**Crystals of three elements: quasiparticle mass enhancement, maximum lasting d-shell moment and Sommerfeld coefficient**

Using w2dynamics 1.1.5 on the bands of Quantum ESPRESSO 7.5, the quasiparticle mass enhancement, maximum lasting d-shell moment and Sommerfeld coefficient were calculated at the PBEsol+DMFT level for 8 crystals of three elements, and the values are summarised in the following table. Structural relaxation had been performed separately, using r2SCAN, before the properties were calculated. The calculations assume a paramagnet at 600 K. It should be borne in mind that the mean atomic mass is determined by the formula and not by the calculations.

| crystal | mean atomic mass (u) | mass enhancement | max. lasting moment of a d shell (μB) | Sommerfeld coefficient γ (mJ/(K²·mol of atoms)) |
|---|---|---|---|---|
| Mn2SiGe (P2_1) | 52.65 | 2.47 | 1.165 | 9.135 |
| Ta2NbN3 (Amm2) | 82.80 | 1.03 | 0.000 | 0.078 |
| TaMoC2 (Pmm2) | 75.23 | 1.06 | 0.136 | 1.678 |
| In2Ni3Sn (P6/mmm) | 87.40 | 1.32 | 0.070 | 1.878 |
| AgPtMo2 (Pmm2) | 123.71 | 1.11 | 0.133 | 1.639 |
| Nb2AlC (R-3m) | 56.20 | 1.08 | 0.095 | 1.372 |
| Ti3Al2Mo (P-3m1) | 48.92 | 1.18 | 0.120 | 0.991 |
| Al10WMo (P312) | 45.80 | 1.03 | 0.070 | 0.407 |

The Sommerfeld coefficient and the quasiparticle mass enhancement broadly increase together across the table. TaMoC2 and Ti3Al2Mo depart from this pattern: with 1.678 mJ/(K²·mol of atoms) against 0.991 mJ/(K²·mol of atoms), TaMoC2 has the larger Sommerfeld coefficient, yet its quasiparticle mass enhancement of 1.06 is smaller than the 1.18 found for Ti3Al2Mo.